Table contents: Debye temperature, shear modulus and density of 13 crystals that contain scandium, from r2SCAN calculations performed with the unnamed plane-wave code.

| crystal | structure | elastic Debye temperature (K) | shear modulus (GPa) | density (g/cm³) |
|---|---|---|---|---|
| ScTiN2 | P4/mmm | 945.76 | 190.8 | 4.85 |
| Sc5GaN6 | P-3m1 | 805.77 | 140.4 | 4.75 |
| Sc2InN3 | P-3m1 | 688.58 | 130.6 | 5.79 |
| YSc2InN4 | I4/mmm | 661.88 | 125.7 | 5.76 |
| ScAlO3 | R32 | 817.94 | 112.2 | 3.96 |
| ScCo | CsCl type | 463.89 | 68.7 | 5.80 |
| Sc2AlRu | P4/mmm | 454.10 | 65.4 | 5.13 |
| ScAs | rock salt | 429.55 | 61.8 | 4.85 |
| ScGaCu2O4 | P-3m1 | 466.52 | 54.2 | 5.38 |
| ScAuGe | half-Heusler | 282.24 | 45.9 | 8.62 |
| ScVPb2O6 | Amm2 | 310.86 | 36.7 | 7.34 |
| ScAgS2 | P3m1 | 266.85 | 20.7 | 4.31 |
| ScSbO4 | I-4 | 165.06 | 5.4 | 2.40 |

A higher Debye temperature is mostly accompanied by a higher shear modulus. For ScAlO3 and Sc2InN3 the trend does not hold: ScAlO3 has the higher Debye temperature (817.94 K, 688.58 K for Sc2InN3), and its shear modulus of 112.2 GPa is lower than the 130.6 GPa of Sc2InN3.